For 10 crystals that contain manganese I calculated the maximum atomic spin moments with PW91, using SIESTA 5.4.2, and collected the results in the table below. The crystal structures were relaxed beforehand with PBE, not with the method used for these values. The mean atomic mass isn't a calculated result. It follows directly from the chemical formula.

| crystal | mean atomic mass (u) | max. spin moment of an atom (μB) |
|---|---|---|
| MnAl (CsCl type) | 40.96 | 2.571 |
| MnNiO3 (R-3) | 32.33 | 2.898 |
| ScMn5Sn2C2 (I4/mmm) | 58.11 | 3.234 |
| Mn2In8NiCu (P422) | 95.89 | 3.270 |
| Mn2CoNiSb2 (R3m) | 78.50 | 3.730 |
| MnFeSb2O6 (R3) | 45.03 | 3.814 |
| MnFeAs2O6 (R3m) | 35.66 | 3.853 |
| LiMn (CsCl type) | 30.94 | 4.094 |
| MnHg (CsCl type) | 127.76 | 4.158 |
| MnFeP2O6 (R3) | 26.87 | 4.426 |

If you compare the mean atomic mass column with the maximum atomic spin moment column, there is no clear pattern between them in this set. Splitting the table helps here: 3 crystals contain iron, with a mean maximum atomic spin moment of 4.031 μB, while the others average 3.422 μB. Of all the entries, MnAl has the smallest maximum atomic spin moment (2.571 μB), while MnFeP2O6 has the largest (4.426 μB).